Work function and density of states near the Fermi level of films with (010) faces that contain germanium: calculated values

The table below gives the work function and density of states near the Fermi level of 9 films with (010) faces that contain germanium, calculated with r2SCAN in the unnamed plane-wave code.

| crystal | crystal structure | film | work function (eV) | DOS within 0.2 eV of the Fermi level (states/eV per atom) |
|---|---|---|---|---|
| Ti3CoPd2Ge3(010) | Amm2 | 22.9 Å | 3.867 | 0.68 |
| WSiGe(010) | Pmmn | 8.1 Å | 4.541 | 0.57 |
| NiPtGe(010) | Pmmn | 11.0 Å | 4.973 | 0.54 |
| Th2SiGe(010) | – | 12 Å, Th at the surface | 3.343 | 0.76 |
| NiPdSiGe(010) | Pmc2_1 | 11.9 Å | 4.255 | 0.43 |
| PtGe(010) | – | 7 Å, Pt at the surface | 4.842 | 0.42 |
| Ni4SiGe(010) | – | 10 Å, Ge at the surface | 4.690 | 0.58 |
| W2Si3Ge(010) | Amm2 | 6.9 Å | 4.326 | 0.57 |
| TiNi8Si2Ge(010) | – | 10 Å, Ti at the surface | 3.347 | 0.62 |

The work function ranges from 3.343 eV for Th2SiGe(010) to 4.973 eV for NiPtGe(010). The density of states near the Fermi level and the work function tend to move in opposite directions: crystals with a higher density of states near the Fermi level mostly show a smaller work function. For Ni4SiGe(010) and NiPdSiGe(010) the tendency is reversed. The density of states near the Fermi level is 0.58 states/eV per atom for Ni4SiGe(010) and 0.43 states/eV per atom for NiPdSiGe(010), while the work function is 4.690 eV and 4.255 eV, so that the work function of Ni4SiGe(010) is larger despite its higher density of states near the Fermi level.